Here are 14 films that contain carbon, with their work function and surface energy as calculated with PBE using CP2K 2026.2.

```
crystal         crystal structure    film  work function (eV)  surface energy (J/m²)
NbSiGeC(11-20)               P3m1   7.3 Å               3.728                  0.992
HfTi2CN2(010)                Immm   4.4 Å               2.728                  1.521
Ta2SeC(11-20)               P-6m2   9.5 Å               4.017                  1.542
TaNbC2(100)                  C2/m  22.4 Å               3.747                  1.583
TaNb2C3(010)                 Immm   4.5 Å               3.498                  1.638
HfTiCN(110)                P4/mmm   4.4 Å               2.865                  1.716
Ta4WC5(100)                  I4/m  14.1 Å               3.916                  2.007
TaMoCN(11-20)                P3m1   8.8 Å               4.031                  2.543
TiNbC(11-20)                 P3m1   7.7 Å               3.197                  2.685
Mo2C(11-20)                 P-3m1   4.6 Å               4.011                  2.969
TiVC2(11-20)                 R-3m   6.0 Å               4.067                  3.232
Ta2VCN2(010)                 Amm2  18.1 Å               4.292                  3.313
Ta2NbC3(001)                 Immm   9.5 Å               4.085                  3.440
ZrTa2C3(001)                 Immm  14.5 Å               4.367                  3.756
```

ZrTa2C3(001) tops the list for surface energy with 3.756 J/m², while NbSiGeC(11-20) comes last with 0.992 J/m². By and large, the higher the surface energy, the larger the work function. TiNbC(11-20) and Ta2SeC(11-20) go against this tendency. TiNbC(11-20) has the higher surface energy (2.685 J/m² against 1.542 J/m²), yet its work function is smaller than that of Ta2SeC(11-20): 3.197 eV compared with 4.017 eV. HfTiCN(110) and NbSiGeC(11-20) break the pattern too: HfTiCN(110) has the higher surface energy of the two (1.716 J/m² against 0.992 J/m²), yet its work function of 2.865 eV is smaller than the 3.728 eV of NbSiGeC(11-20). With a surface energy of 1.521 J/m² against 1.542 J/m², HfTi2CN2(010) and Ta2SeC(11-20) are close in that respect. Their work functions are not, at 2.728 eV and 4.017 eV.